# Minimum direct gap and lattice parameter a of crystals of space group Cmmm that contain oxygen

This table covers 8 crystals of space group Cmmm that contain oxygen. Its columns give the minimum direct gap and lattice parameter a, computed with HSE06 using VASP.

| crystal | minimum direct gap (eV) | a (Å) |
|---|---|---|
| KTaO3 | 4.25 | 5.854 |
| ZrHfTi2O8 | 3.92 | 6.613 |
| Zn2SiO4 | 3.84 | 5.310 |
| ZrTi2GeO8 | 3.58 | 6.464 |
| ZrTi2SiO8 | 3.52 | 6.338 |
| Zn2GeO4 | 3.06 | 5.472 |
| Zn2SnO4 | 2.59 | 5.726 |
| Zn2PbO4 | 1.60 | 5.889 |

- In the table, ZrHfTi2O8 has the largest lattice parameter a. That value is 6.613 Å. At the other end sits Zn2SiO4, with 5.310 Å.
- Now compare the minimum direct gap with the lattice parameter a. In this table there is no clear relation between them.
- 3 of the crystals contain zirconium. Their average lattice parameter a comes to 6.472 Å. The other crystals average 5.650 Å.
- Take this series: Zn2SiO4 5.310 Å, Zn2GeO4 5.472 Å, Zn2SnO4 5.726 Å, Zn2PbO4 5.889 Å. One element steps down its group. With each step the lattice parameter a increases.